Crystals with the fluorite structure, with calculated density, maximum zone-centre phonon frequency without LO shift, lattice parameter a and minimum optical phonon frequency

The table lists 13 crystals with the fluorite structure with their density, maximum zone-centre phonon frequency without LO shift, lattice parameter a and minimum optical phonon frequency. All values were calculated with SevenNet-0 in SevenNet.

```
crystal,density (g/cm³),"max. phonon at Γ, no LO shift (cm⁻¹)",a (Å),min. optical phonon at Γ (cm⁻¹)
NiMo2,8.644,203.15,5.7745,-103.5
CoMo2,8.850,150.29,5.7312,-64.9
CuIr2,16.184,239.42,5.6863,63.0
CoRh2,9.847,229.29,5.6313,151.3
BaF2,4.715,233.16,6.2743,167.9
MgF2,3.287,338.33,5.0117,171.4
CdF2,6.060,273.82,5.4832,184.9
ZrO2,5.995,552.57,5.1491,189.2
SrF2,4.134,272.95,5.8658,194.6
CaF2,3.085,294.21,5.5187,203.5
HfO2,10.697,584.91,5.0748,209.7
CeO2,7.004,409.62,5.4651,226.0
LaH2,5.193,655.64,5.6487,612.9
```

- Among these crystals, the minimum optical phonon frequency is highest for LaH2 (612.9 cm⁻¹). It is lowest for NiMo2 (-103.5 cm⁻¹).
- As a rule, a higher minimum optical phonon frequency comes with a higher maximum zone-centre phonon frequency without LO shift. The trend is clear but not strict.
- SrF2 and MgF2 form an exception. The minimum optical phonon frequency of SrF2 is 194.6 cm⁻¹, against 171.4 cm⁻¹ for MgF2. The maximum zone-centre phonon frequency without LO shift of SrF2 is 272.95 cm⁻¹, which is lower than the 338.33 cm⁻¹ of MgF2.
- In the series MgF2 171.4 cm⁻¹, CaF2 203.5 cm⁻¹, SrF2 194.6 cm⁻¹, BaF2 167.9 cm⁻¹, only one element changes, moving down its group. The minimum optical phonon frequency rises at some steps and falls at others.

A structure with an imaginary phonon frequency is not stable in that form. In the table, such frequencies appear with a negative sign.